Table of crystals that contain oxygen with their computed maximum zone-centre phonon frequency without LO shift, effective electron mass and minimum direct gap

Each row is one of 7 crystals that contain oxygen, and the columns give the maximum zone-centre phonon frequency without LO shift, effective electron mass and minimum direct gap. The numbers are calculated, using PBE as implemented in VASP 6.6.1.

```
crystal            max. phonon at Γ, no LO shift (cm⁻¹)  electron mass (mₑ)  minimum direct gap (eV)
CsSbH2O4 (P2_1)                                 2390.46                0.63                      2.8
Na2ZnO2 (Ibam)                                   486.43                0.29                      1.4
MgAl2SiO6 (P-6m2)                                941.88                0.38                      1.4
SiGe3O8 (C2)                                    1027.60                0.52                      3.6
AlGaO3 (R-3)                                     685.25                0.31                      3.9
SrPb2TeO6 (Fm-3m)                                747.94                0.35                      2.1
MgSiO3 (R32)                                     801.39                0.38                      5.1
```

The maximum zone-centre phonon frequency without LO shift spans from 486.43 cm⁻¹ for Na2ZnO2 up to 2390.46 cm⁻¹ for CsSbH2O4. The maximum zone-centre phonon frequency without LO shift and the effective electron mass mostly go up together here. Where the maximum zone-centre phonon frequency without LO shift is higher, the effective electron mass is usually larger too.